Below are 6 yttrium-doped crystals that contain silicon with their change in volume per atom, substitution energy and distance to the site's neighbours. Every value comes from a MACE-MPA-0 calculation in MACE 0.3.16.

| crystal | crystal structure | defect | change in volume (%) | substitution energy (eV) | mean distance to neighbours (Å) |
|---|---|---|---|---|---|
| TiVSi2 | Cmmm | Y-doped, cell of 32 atoms | 6.8 | -1.7 | 3.0481 |
| CaMgSi | Pnma | Y-doped, cell of 24 atoms | -1.0 | -0.2 | 3.2482 |
| BaSi2 | P6/mmm | Y-doped, cell of 36 atoms | -2.3 | 0.1 | 3.3120 |
| Hf2Si3C5 | P3m1 | Y-doped, cell of 40 atoms | 1.0 | 1.2 | 2.3094 |
| ZrTiMoSi6 | P2 | Y-doped, cell of 36 atoms | 1.2 | 1.4 | 2.8027 |
| Hf2SiSnO8 | I-4m2 | Y-doped, cell of 24 atoms | 4.0 | 2.1 | 2.1958 |

As a rule, though not without exceptions, a higher substitution energy goes with a smaller distance to the site's neighbours in this table. Compare Y-doped BaSi2 with Y-doped TiVSi2: a higher substitution energy for Y-doped BaSi2 (0.1 eV against -1.7 eV) comes with a larger distance to the site's neighbours (3.3120 Å against 3.0481 Å). Y-doped BaSi2 has the largest distance to the site's neighbours in the table, 3.3120 Å, and Y-doped Hf2SiSnO8 has the smallest, at 2.1958 Å. Neutral defects only. The reference for exchanged atoms is the pure elements.